**Calculated density of states near the Fermi level, surface energy and work function of films that contain titanium**

This section reports calculated density of states near the Fermi level, surface energy and work function for 15 films that contain titanium. All values were obtained with LDA as implemented in Quantum ESPRESSO 7.5.

| crystal | crystal structure | film | DOS within 0.2 eV of the Fermi level (states/eV per atom) | surface energy (J/m²) | work function (eV) |
|---|---|---|---|---|---|
| TiN(001) | rock salt | 18.8 Å | 0.38 | 1.67 | 3.2 |
| TiVCN(11-20) | R3m | 8.8 Å | 0.42 | 3.31 | 4.1 |
| Ti2CN(11-20) | R-3m | 8.9 Å | 0.43 | 3.76 | 4.0 |
| TiAlO3(11-20) | R3c | 9.8 Å | 0.46 | 1.80 | 3.9 |
| YTiO3(001) | Pnma | 5.2 Å | 0.51 | 1.53 | 3.2 |
| Ti3NbN4(11-20) | R-3m | 6.0 Å | 0.54 | 3.11 | 3.6 |
| TiTaSi4(010) | P2_1/m | 3.6 Å | 0.59 | 1.94 | 4.6 |
| ZrTiN2(10-10) | R-3m | 5.3 Å | 0.59 | 3.17 | 4.0 |
| TiMoSi4(110) | F222 | 4.0 Å | 0.61 | 2.25 | 4.5 |
| TiNbGa2(110) | Pmmm | 6.8 Å | 0.92 | 1.86 | 4.7 |
| Ti3AlCu2(010) | Pmmn | 8.3 Å | 1.01 | 2.28 | 4.4 |
| TiMo(010) | Cmmm | 9.2 Å | 1.03 | 2.49 | 4.9 |
| TiTaW2(010) | Cmm2 | 6.8 Å | 1.23 | 3.04 | 5.0 |
| TiFeCoRe(110) | P4mm | 6.2 Å | 1.48 | 2.86 | 4.9 |
| Ti3Pb(0001) | P6_3/mmc | 4.7 Å | 1.92 | 1.58 | 4.4 |

The work function and the surface energy do not appear to be related in any systematic way here. No crystal in the table exceeds the surface energy of Ti2CN(11-20), which is 3.76 J/m², and none falls below that of YTiO3(001), which is 1.53 J/m².